# Crystals of three elements, calculated band gaps

The table lists band gaps for 10 crystals of three elements, calculated with G0W0@PBE in VASP 6.6.1. All crystal structures had first been relaxed with PBEsol. The column of mean atomic mass follows directly from each formula.

```
crystal           band gap (eV)  mean atomic mass (u)
Zr3HfO8 (P-42m)           5.701                  48.3
Mg2BrCl3 (P-6m2)          5.628                  39.1
VBO4 (I-4)                5.166                  21.0
CaMgS2 (R-3m)             4.380                  32.1
Rb2PtCl6 (Fm-3m)          4.149                  64.3
Ca2AsI (P3m1)             3.019                  70.5
Be2TeSe (P-4m2)           2.687                  56.1
Li2PdH4 (I4/mmm)          2.575                  17.8
MgPbS2 (Pmmn)             1.689                  73.9
Si3SnC4 (Pmm2)            1.578                  31.4
```

The largest band gap belongs to Zr3HfO8 (5.701 eV), the smallest to Si3SnC4 (1.578 eV). In this table, mean atomic mass and band gap show no clear relation.